Change in volume per atom, maximum gap near the Fermi level, distance to the site's neighbours and maximum atomic spin moment of point defects in crystals that contain barium: Calculated Values

The change in volume per atom, maximum gap near the Fermi level, distance to the site's neighbours and maximum atomic spin moment of 16 point defects in crystals that contain barium were computed in VASP 6.6.1 at the PBEsol level and are listed here.

| crystal | crystal structure | defect | change in volume (%) | max. gap near the Fermi level (eV) | mean distance to neighbours (Å) | max. spin moment of an atom (μB) |
|---|---|---|---|---|---|---|
| BaLi2MgP2O8 | P-3 | Ge-doped, cell of 42 atoms | 1.9 | 5.3 | 1.76 | 0.361 |
| BaClF | P4/nmm | S-doped, cell of 24 atoms | 0.5 | 3.8 | 3.25 | 0.486 |
| BaBrF | P4/nmm | 25% Te | 3.6 | 3.1 | 3.53 | 0.399 |
| Ba3Hf2SnO9 | P-3m1 | N-doped, cell of 30 atoms | 0.7 | 3.0 | 2.14 | 0.497 |
| Ba2TaGaO6 | Fm-3m | In-doped, cell of 40 atoms | −0.8 | 2.5 | 2.82 | 0.427 |
| BaNa2S2 | P-3m1 | P-doped, cell of 30 atoms | 0.9 | 2.2 | 3.03 | 0.296 |
| BaCSNCl | P2_1/m | 25% As | 2.8 | 1.4 | 1.70 | 0.361 |
| BaS | rock salt | P-doped, cell of 32 atoms | 0.4 | 1.3 | 3.22 | 0.287 |
| Ba2CuClO2 | R-3m | Cd-doped, cell of 24 atoms | 1.8 | 1.3 | 2.12 | 0.151 |
| BaSrTi2O6 | Pm | 12.5% V | −0.9 | 1.3 | 1.93 | 0.720 |
| Ba2TaAlO6 | P4/mmm | Zn-doped, cell of 40 atoms | 2.0 | 0.9 | 2.16 | 0.133 |
| Ba2TiMnO6 | Fm-3m | Pb-doped, cell of 40 atoms | −0.6 | 0.9 | 2.75 | 2.577 |
| BaSnO3 | cubic perovskite | 14.3% Fe | −1.9 | 0.4 | 1.98 | 3.208 |
| Ba2TiPbO6 | Fm-3m | 16.7% N | 2.0 | 0.4 | 2.09 | 0.540 |
| Ba6Ni5O15 | R32 | Co-doped, cell of 26 atoms | −0.1 | 0.3 | 1.89 | 1.610 |
| BaFe2S4 | P6_322 | Ni-doped, cell of 28 atoms | −1.2 | 0.2 | 2.14 | 2.648 |

At 3.208 μB, the maximum atomic spin moment of BaSnO3 with 14.3% Fe is the largest in the set, and at 0.133 μB, that of Zn-doped Ba2TaAlO6 is the smallest. In most pairs, the crystal with the larger change in volume per atom has the smaller maximum atomic spin moment. Compare Ba2TiPbO6 with 16.7% N with P-doped BaS: the change in volume per atom is 2.0 % against 0.4 %, while the maximum atomic spin moment is 0.540 μB against 0.287 μB, so Ba2TiPbO6 with 16.7% N has the larger maximum atomic spin moment despite the larger change in volume per atom.